## Computed values of band gap and formation energy, crystals of space group P1

The table below lists 18 crystals of space group P1 with their band gap and formation energy. All values were calculated with PBEsol in VASP.

\begin{tabular}{lrr}
\hline
crystal & band gap (eV) & formation energy (eV/atom) \\
\hline
Al2GaInN4 & 1.64 & -0.8730 \\
Zn12Te10SeS & 1.13 & -0.4413 \\
AlIn4SbAs3P & 0.18 & -0.2082 \\
Si2SnS3O3 & 1.89 & -1.3870 \\
Rb8SiGeO8 & 2.53 & -1.8576 \\
Zn4Si3GeN8 & 3.06 & -0.7803 \\
Ga4Te3Se2S & 0.97 & -0.4119 \\
AlIn3P2O10 & 2.48 & -2.0895 \\
HfSi2GeO8 & 3.92 & -2.7012 \\
AlGaAsN & 0.00 & -0.3206 \\
Sc4AlGa2BN8 & 1.42 & -1.1873 \\
MgZnSi2S6 & 2.53 & -0.7882 \\
Na6Li2HfO6 & 2.92 & -1.9056 \\
Mg3ZnSi4As8 & 1.05 & -0.2447 \\
Ta3Nb3P2N4 & 0.00 & -0.9432 \\
MgZnCd2Te2S2 & 1.20 & -0.6533 \\
In4B2As5P & 0.00 & 0.0084 \\
KNa3H4S4 & 3.00 & -0.7068 \\
\hline
\end{tabular}

Crystals with a larger band gap mostly have a lower formation energy. This does not hold for Zn12Te10SeS and Ta3Nb3P2N4. The band gap of Zn12Te10SeS is larger (1.13 eV against 0.00 eV), but its formation energy of -0.4413 eV/atom is higher than the -0.9432 eV/atom of Ta3Nb3P2N4. Compare Zn4Si3GeN8 with Si2SnS3O3 as well: with 3.06 eV against 1.89 eV, Zn4Si3GeN8 has the larger band gap, but with -0.7803 eV/atom against -1.3870 eV/atom, its formation energy is higher. The formation energy is highest for In4B2As5P (0.0084 eV/atom) and lowest for HfSi2GeO8 (-2.7012 eV/atom). The mean formation energy is -1.9882 eV/atom for the 5 crystals that contain oxygen and -0.5808 eV/atom for all others.